### A table of effective hole mass, effective electron mass and band gap for crystals that contain lanthanum

To get a feel for how such data can be read, we start from a table of 6 crystals that contain lanthanum. Their effective hole mass, effective electron mass and band gap were calculated with HSE06 in the unnamed plane-wave code. The structures used here were not relaxed with the same method but had been relaxed beforehand with r2SCAN.

```
crystal       structure  hole mass (mₑ)  electron mass (mₑ)  band gap (eV)
La2MgHfO6           R-3           1.032                 1.5          6.275
LaScSe3            Pnma           0.370                 0.8          2.256
LaYSe3             Pnma           0.433                 1.1          2.680
LaNiBi     half-Heusler           0.169                 0.4          0.591
LaInSe3            Pnma           0.423                 0.4          1.608
La2MgSiO6           R-3           1.709                 0.7          5.416
```

The band gap and the effective hole mass generally go up together here: where the band gap is larger, the effective hole mass is usually larger too. We should not expect the rule to hold for every pair. For La2MgHfO6 and La2MgSiO6, the band gap values are 6.275 eV and 5.416 eV, so La2MgHfO6 has the larger one, but the effective hole mass values are 1.032 mₑ and 1.709 mₑ, and the effective hole mass of La2MgHfO6 is smaller. If we sort the table by band gap, La2MgHfO6 comes out on top with 6.275 eV, and LaNiBi sits at the bottom with 0.591 eV.